Using VASP with PBEsol, I calculated the volume per atom and density of 8 crystals of space group P2/m that contain oxygen, and these are the values. The mean atomic mass is not a calculated result but follows from the formula.

| crystal | volume per atom (Å³) | density (g/cm³) | mean atomic mass (u) |
|---|---|---|---|
| La4TeSeO4 | 21.0 | 6.53 | 83 |
| HfTiO | 13.5 | 9.96 | 81 |
| Zn2AuSbO4 | 13.8 | 7.75 | 64 |
| TiRuW2O8 | 10.7 | 8.30 | 54 |
| MgZn2CdO4 | 10.6 | 6.52 | 41 |
| HfSiGe2O8 | 9.7 | 6.82 | 40 |
| TiTaV2O8 | 10.5 | 6.05 | 38 |
| NaAgO4 | 12.1 | 4.45 | 32 |

Broadly, the density rises with the mean atomic mass across the table, though not in every case. Compared with TiRuW2O8, La4TeSeO4 has a higher mean atomic mass (83 u against 54 u) and still a density that is lower (6.53 g/cm³ against 8.30 g/cm³). Although the atoms of La4TeSeO4 are heavier than those of TiRuW2O8, La4TeSeO4 has the lower density. This is because its volume per atom is larger (21.0 Å³ against 10.7 Å³). The 3 crystals that contain titanium have a mean density of 8.10 g/cm³, the others one of 6.41 g/cm³.